The table lists maximum zone-centre phonon frequency without LO shift and mean nearest-neighbour distance for 12 crystals that contain gallium, calculated with LDA in SIESTA 5.4.2.

| crystal | structure | max. phonon at Γ, no LO shift (cm⁻¹) | mean nearest-neighbour distance (Å) |
|---|---|---|---|
| GaTe | P6_3/mmc | 293.46 | 2.54 |
| AlGaSe3 | R32 | 319.91 | 2.51 |
| GaAlN2 | P-4m2 | 705.25 | 1.89 |
| GaIn3 | Cmmm | 127.21 | 3.02 |
| Ga3InAs4 | P-43m | 260.18 | 2.48 |
| ScZnGaO4 | R3m | 672.87 | 1.95 |
| Al2Ga2SbN3 | Cm | 868.77 | 1.98 |
| GaInSe2 | P6_3mc | 277.07 | 2.55 |
| Zn2GaAgTe4 | I-42m | 220.40 | 2.62 |
| GaInTe2 | R3m | 252.70 | 2.67 |
| GaBAsN | P-6m2 | 930.36 | 1.89 |
| GaBP2 | P-4m2 | 690.96 | 2.10 |

As a tendency, maximum zone-centre phonon frequency without LO shift is lower in crystals whose mean nearest-neighbour distance is larger. GaTe and Ga3InAs4 depart from this. The mean nearest-neighbour distance of GaTe is larger (2.54 Å against 2.48 Å), but its maximum zone-centre phonon frequency without LO shift is higher (293.46 cm⁻¹ against 260.18 cm⁻¹). Whether each crystal can be synthesized is not established by these calculations, and some are known only on paper.